For 9 crystals that contain titanium, the electron mean free path at 300 K and electron–phonon coupling constant given below were calculated with r2SCAN, using the unnamed code.

| crystal | structure | electron mean free path at 300 K (nm) | electron–phonon coupling λ |
|---|---|---|---|
| Ti2InN | R3m | 5 | 0.42 |
| TiIn | Pmma | 4 | 0.41 |
| TiVWSi6 | P2 | 6 | 0.40 |
| Ti3TaC4 | Pm-3m | 10 | 0.38 |
| Ti2RuMoN2 | Imm2 | 5 | 0.38 |
| Ti5Ru3 | P4/mmm | 8 | 0.31 |
| TiMoSi4 | C2/m | 10 | 0.30 |
| TiNbN | P3m1 | 9 | 0.24 |
| TiRu | CsCl type | 37 | 0.13 |

The electron mean free path at 300 K is longest for TiRu, at 37 nm, and shortest for TiIn, at 4 nm. The table shows a tendency for the electron mean free path at 300 K and the electron–phonon coupling constant to vary in opposite directions. TiVWSi6 departs from this tendency: its electron mean free path at 300 K is longer than that of Ti2RuMoN2 (6 nm against 5 nm), yet its electron–phonon coupling constant is larger (0.40 against 0.38). The mean electron mean free path at 300 K is 17 nm for the 3 crystals that contain ruthenium and 7 nm for the rest.